**Computed values of volume per atom and band gap for crystals of space group R3m that contain oxygen**

This table contains 13 crystals of space group R3m that contain oxygen together with their volume per atom and band gap. None of the values were taken from elsewhere, since I calculated all of them with PBEsol in VASP.

| crystal | volume per atom (Å³) | band gap (eV) |
|---|---|---|
| Cs3Rb5O4 | 32.37 | 0.55 |
| TiGeSn2O8 | 25.57 | 2.51 |
| HfSi3O8 | 19.80 | 4.61 |
| CeO | 19.67 | 0.00 |
| EuO | 19.53 | 0.20 |
| KMoSO | 15.26 | 0.00 |
| LiCd5O3F5 | 14.93 | 0.79 |
| MgCdGe2O4 | 13.91 | 0.35 |
| InAgPt3O8 | 12.72 | 0.67 |
| Sc2Zn3O6 | 12.12 | 1.95 |
| AlSbO3 | 11.22 | 2.91 |
| NiAsO3 | 11.21 | 0.00 |
| ZrHf2NbO8 | 10.51 | 0.00 |

- Of all the crystals in the table, Cs3Rb5O4 has the largest volume per atom (32.37 Å³) and ZrHf2NbO8 the smallest (10.51 Å³).
- For these crystals, knowing the volume per atom does not tell me much about the band gap.
- A similar volume per atom does not mean a similar band gap here. HfSi3O8 and CeO have volumes per atom of 19.80 Å³ and 19.67 Å³, but band gaps of 4.61 eV and 0.00 eV.